# Table of band gaps for crystals of three elements

VASP calculations with RPBE+D3 gave the band gaps of the 6 crystals of three elements in the table. All crystal structures had been relaxed with LDA before these calculations. The mean atomic mass follows directly from each formula and is not an output of the calculations.

| crystal | structure | mean atomic mass (u) | band gap (eV) |
|---|---|---|---|
| GaAlAs2 | Pmn2_1 | 61.6 | 1.21 |
| GaAlAs2 | Cm | 61.6 | 1.15 |
| GaAlAs2 | P3m1 | 61.6 | 0.97 |
| GaAlAs2 | Pmc2_1 | 61.6 | 1.17 |
| NaAlSi | P4/nmm | 26.0 | 0.00 |
| Al2CdTe4 | I-4 | 96.7 | 1.77 |

On the whole, the mean atomic mass is higher for crystals whose band gap is larger. Of all entries, Al2CdTe4 reaches the largest band gap, 1.77 eV, while NaAlSi has the smallest band gap, 0.00 eV. Band gaps calculated with RPBE+D3 are usually smaller than measured ones.